**Crystals of two elements: elastic constant C13 and Debye temperature**

We look at 11 crystals of two elements. The table gives their elastic constant C13 and Debye temperature. The values were calculated in SIESTA 5.4.2 with AM05.

```
crystal  structure  C13 (GPa)  elastic Debye temperature (K)
CdTe      wurtzite         24                          151.8
AlSb      wurtzite         26                          284.4
GaAs      wurtzite         27                          330.4
CdSe      wurtzite         35                          180.8
CdS       wurtzite         41                          215.0
La2O3        P-3m1         83                          359.1
NiSb     NiAs type         93                          325.8
PtSb     NiAs type        103                          189.2
NbAs        I4_1md        122                          441.3
NbP         I4_1md        137                          550.3
NbN         I4_1md        158                          824.5
```

There is a trend. A higher Debye temperature tends to go with a higher elastic constant C13. Not every pair follows the trend. Take GaAs and PtSb, with a Debye temperature of 330.4 K and 189.2 K. The elastic constant C13 values are 27 GPa and 103 GPa. So the elastic constant C13 of GaAs is lower, against the trend. Going down the group in CdS 215.0 K, CdSe 180.8 K, CdTe 151.8 K, the Debye temperature falls step by step. The Debye temperature ranges from 151.8 K for CdTe to 824.5 K for NbN. Compare GaAs with NiSb. The Debye temperature is almost equal, 330.4 K and 325.8 K. But the elastic constant C13 is 27 GPa for GaAs and 93 GPa for NiSb.